Change in volume per atom and gap between filled and empty levels across point defects in crystals that contain iodine

This table covers 7 point defects in crystals that contain iodine. It shows change in volume per atom and gap between filled and empty levels. These were computed with r2SCAN+D3(BJ), using the unnamed code.

<table>
<tr><th>crystal</th><th>crystal structure</th><th>defect</th><th>change in volume (%)</th><th>gap between filled and empty levels (eV)</th></tr>
<tr><td>BiI</td><td>C2/m</td><td>12.5% Te</td><td>−2.380</td><td>0.00</td></tr>
<tr><td>ZrI2Cl2</td><td>P2/c</td><td>Se-doped, cell of 30 atoms</td><td>0.237</td><td>0.72</td></tr>
<tr><td>K3I2Cl</td><td>P-3m1</td><td>S-doped, cell of 24 atoms</td><td>−2.102</td><td>0.00</td></tr>
<tr><td>SbI3Cl8</td><td>P-1</td><td>O-doped, cell of 36 atoms</td><td>−1.557</td><td>0.54</td></tr>
<tr><td>Bi2TeI</td><td>R-3m</td><td>25% Cl</td><td>−1.228</td><td>0.00</td></tr>
<tr><td>Ga2SnI6</td><td>R3</td><td>In-doped, cell of 36 atoms</td><td>−0.462</td><td>0.33</td></tr>
<tr><td>NbI2O</td><td>C2</td><td>25% Ta</td><td>−0.520</td><td>1.01</td></tr>
</table>

As a rule, a larger gap between filled and empty levels comes with a larger change in volume per atom. The rule is not strict. O-doped SbI3Cl8 and Bi2TeI with 25% Cl are one exception. The gap between filled and empty levels of O-doped SbI3Cl8 is larger (0.54 eV against 0.00 eV). But its change in volume per atom is smaller (−1.557 % against −1.228 %).